We ran r2SCAN calculations in VASP 6.6.1 on 11 crystals that contain lutetium and collected their maximum zone-centre phonon frequency without LO shift, density of states near the Fermi level and Fermi velocity in the table below.

```
crystal     structure  max. phonon at Γ, no LO shift (cm⁻¹)  DOS within 0.2 eV of the Fermi level (states/eV per atom)  mean Fermi velocity (×10⁵ m/s)
LuC2           I4/mmm                                1660.2                                                        0.2                          10.518
LuB2           P6/mmm                                 684.6                                                        0.3                           7.241
LuInCu2       Heusler                                 162.0                                                        0.3                           7.348
LuGa3      Cu3Au type                                 185.9                                                        0.4                           8.305
LuS         rock salt                                 284.4                                                        0.4                           9.575
LuSe        rock salt                                 186.7                                                        0.5                           9.065
LuTe        rock salt                                 144.8                                                        0.5                           8.433
Lu2MgAl       Heusler                                 246.5                                                        0.5                           4.597
LuCd        CsCl type                                 112.5                                                        0.6                           5.822
LuZrHf2          Pmm2                                 155.6                                                        0.7                           3.089
LuAlAu   half-Heusler                                 203.8                                                        1.1                           2.751
```

The Fermi velocity and the density of states near the Fermi level mostly move in opposite directions here, with a few crystals out of step. For LuSe and LuB2 the rule breaks down. The Fermi velocity is 9.065 ×10⁵ m/s for LuSe and 7.241 ×10⁵ m/s for LuB2, while the density of states near the Fermi level is 0.5 states/eV per atom for LuSe and 0.3 states/eV per atom for LuB2, so the density of states near the Fermi level of LuSe is higher. No crystal in the table has a density of states near the Fermi level above that of LuAlAu (1.1 states/eV per atom) or below that of LuC2 (0.2 states/eV per atom).